The following volume per atom and density of 18 crystals of space group P3m1 come from calculations I ran in the unnamed plane-wave code with r2SCAN. Calculations of this kind do not show whether all of these crystals can be made, and some of them exist only on paper.

| crystal | volume per atom (Å³) | density (g/cm³) |
|---|---|---|
| NiCu2Ag | 12.75 | 9.562 |
| HfZnN2 | 12.05 | 9.369 |
| GaIn3AsN3 | 17.13 | 6.437 |
| In3BN4 | 13.29 | 6.423 |
| YScInN3 | 12.86 | 6.256 |
| Pb3Te2Se | 43.13 | 6.133 |
| Cd2HgSe2S | 27.88 | 6.109 |
| Ti3Nb3C4 | 12.82 | 6.091 |
| La2Y2Sc2O9 | 13.66 | 5.588 |
| Zn2Pb2SeS3 | 27.00 | 5.538 |
| Ge5Sn7 | 29.99 | 5.509 |
| YSc3Ga2N6 | 11.25 | 5.504 |
| InB3N4 | 7.96 | 5.301 |
| Ga2SbP | 24.39 | 4.972 |
| Al2GaSb3 | 29.27 | 4.624 |
| GaBPN | 11.79 | 4.420 |
| Sc4InBAs6 | 24.59 | 4.249 |
| TiSi2SnO8 | 21.31 | 2.277 |

The density and the volume per atom do not follow each other in any clear way here. To get a density in g/cm³, I take the mean atomic mass in u, divide it by the volume per atom in Å³, and multiply by 1.6605. Although the density of Ge5Sn7 (5.509 g/cm³) is close to that of YSc3Ga2N6 (5.504 g/cm³), their values of volume per atom, 29.99 Å³ and 11.25 Å³, are well separated.